# Crystals that contain tellurium: density and volume per atom

This table contains calculated values of density and volume per atom for 10 crystals that contain tellurium. The calculations used PET-OMat-S and were carried out in UPET. The mean atomic mass follows from the chemical formula and is therefore not an output of the calculations.

```json
[
  {"crystal": "InSbTeS2 (Imm2)", "density (g/cm³)": 4.00, "mean atomic mass (u)": 85.66, "volume per atom (Å³)": 35.6},
  {"crystal": "CdAg2SiTe4 (I-4)", "density (g/cm³)": 5.54, "mean atomic mass (u)": 108.33, "volume per atom (Å³)": 32.5},
  {"crystal": "ZnCd2Te2Se (P3m1)", "density (g/cm³)": 5.42, "mean atomic mass (u)": 104.06, "volume per atom (Å³)": 31.9},
  {"crystal": "Ag2SiTe3 (Cmc2_1)", "density (g/cm³)": 5.54, "mean atomic mass (u)": 104.44, "volume per atom (Å³)": 31.3},
  {"crystal": "MgCdTeS (R3m)", "density (g/cm³)": 4.17, "mean atomic mass (u)": 74.09, "volume per atom (Å³)": 29.5},
  {"crystal": "Sn4TeSeS2 (C2/m)", "density (g/cm³)": 5.63, "mean atomic mass (u)": 93.19, "volume per atom (Å³)": 27.5},
  {"crystal": "Mg6TeSeS4 (P3)", "density (g/cm³)": 2.63, "mean atomic mass (u)": 40.05, "volume per atom (Å³)": 25.3},
  {"crystal": "NiPdTe4 (P2/m)", "density (g/cm³)": 7.75, "mean atomic mass (u)": 112.59, "volume per atom (Å³)": 24.1},
  {"crystal": "Li2Te (antifluorite)", "density (g/cm³)": 3.40, "mean atomic mass (u)": 47.16, "volume per atom (Å³)": 23.0},
  {"crystal": "Bi2TeO2 (I4/mmm)", "density (g/cm³)": 9.24, "mean atomic mass (u)": 115.51, "volume per atom (Å³)": 20.8}
]
```

Crystals with a higher density mostly have a higher mean atomic mass as well. The tendency does not hold for Sn4TeSeS2 compared with CdAg2SiTe4. Although the density of Sn4TeSeS2 is higher (5.63 g/cm³ against 5.54 g/cm³), its mean atomic mass, 93.19 u, is lower than the 108.33 u of CdAg2SiTe4.

Density is the mean atomic mass divided by the volume per atom. With the mass in u and the volume in Å³, the quotient is multiplied by 1.6605 to give g/cm³. Density ranges from 2.63 g/cm³ for Mg6TeSeS4 to 9.24 g/cm³ for Bi2TeO2.